For 8 crystals of space group Pmmm that contain germanium we computed the maximum atomic spin moment and volume per atom with PBE in VASP 6.6.1, and the results are collected in the table.

| crystal | max. spin moment of an atom (μB) | volume per atom (Å³) |
|---|---|---|
| Mn2HgGe | 3.04 | 15.91 |
| Fe3Mo3Ge2 | 2.33 | 13.87 |
| Fe3W2MoGe2 | 2.27 | 13.98 |
| Fe3W3Ge2 | 2.25 | 13.99 |
| V9GaGe2 | 0.20 | 13.59 |
| V12AlGe3 | 0.00 | 13.61 |
| Zr18Ni2SiGe3 | 0.00 | 20.12 |
| V9TlGe2 | 0.00 | 14.24 |

Zr18Ni2SiGe3 has the largest volume per atom in the table, at 20.12 Å³, and V9GaGe2 has the smallest volume per atom, at 13.59 Å³. The volume per atom does not follow the maximum atomic spin moment in any clear way across these crystals.